# Calculated change in volume per atom and distance to the site's neighbours for point defects in crystals that contain oxygen

Here are the change in volume per atom and distance to the site's neighbours for 13 point defects in crystals that contain oxygen. All values were calculated with PET-OMat-S+D3(BJ), using UPET 0.3.1.

```json
[
  {"crystal": "TaNbO5", "crystal structure": "P2/m", "defect": "10% As", "change in volume (%)": 4.91, "mean distance to neighbours (Å)": 2.63},
  {"crystal": "LaNbO4", "crystal structure": "C2/c", "defect": "Ca-doped, cell of 24 atoms", "change in volume (%)": -2.06, "mean distance to neighbours (Å)": 2.48},
  {"crystal": "Y2O3", "crystal structure": "C2/m", "defect": "Gd-doped, cell of 45 atoms", "change in volume (%)": 0.32, "mean distance to neighbours (Å)": 2.38},
  {"crystal": "Mg2As2O7", "crystal structure": "C2/m", "defect": "4.76% P", "change in volume (%)": 3.62, "mean distance to neighbours (Å)": 2.26},
  {"crystal": "LaSc2RuO6", "crystal structure": "R3", "defect": "12.5% Zr", "change in volume (%)": 0.49, "mean distance to neighbours (Å)": 2.12},
  {"crystal": "MgZnO2", "crystal structure": "P4/mmm", "defect": "Cu-doped, −1.5% biaxial strain in the (001) plane, cell of 32 atoms", "change in volume (%)": 0.39, "mean distance to neighbours (Å)": 2.11},
  {"crystal": "Sr2Ti3O8", "crystal structure": "C2/m", "defect": "Ta-doped, cell of 26 atoms", "change in volume (%)": 1.64, "mean distance to neighbours (Å)": 2.02},
  {"crystal": "HfTiO4", "crystal structure": "I-4m2", "defect": "Nb-doped, cell of 30 atoms", "change in volume (%)": -0.20, "mean distance to neighbours (Å)": 2.01},
  {"crystal": "AlGaO3", "crystal structure": "R-3", "defect": "8.33% N", "change in volume (%)": 1.29, "mean distance to neighbours (Å)": 2.00},
  {"crystal": "ScAlIn2O6", "crystal structure": "P-6m2", "defect": "N-doped, cell of 30 atoms", "change in volume (%)": 0.48, "mean distance to neighbours (Å)": 1.98},
  {"crystal": "TaAlO4", "crystal structure": "Cmmm", "defect": "Ti-doped, cell of 24 atoms", "change in volume (%)": -1.21, "mean distance to neighbours (Å)": 1.97},
  {"crystal": "NaAlO2", "crystal structure": "R-3m", "defect": "Si-doped, +1.2% biaxial strain in the (0001) plane, cell of 28 atoms", "change in volume (%)": 1.44, "mean distance to neighbours (Å)": 1.87},
  {"crystal": "SnSiO4", "crystal structure": "I-4", "defect": "5% F", "change in volume (%)": 2.09, "mean distance to neighbours (Å)": 1.64}
]
```

The smallest distance to the site's neighbours belongs to SnSiO4 with 5% F, at 1.64 Å. The largest belongs to TaNbO5 with 10% As, at 2.63 Å. Comparing the change in volume per atom with the distance to the site's neighbours, there is no clear relation between them for this set of crystals.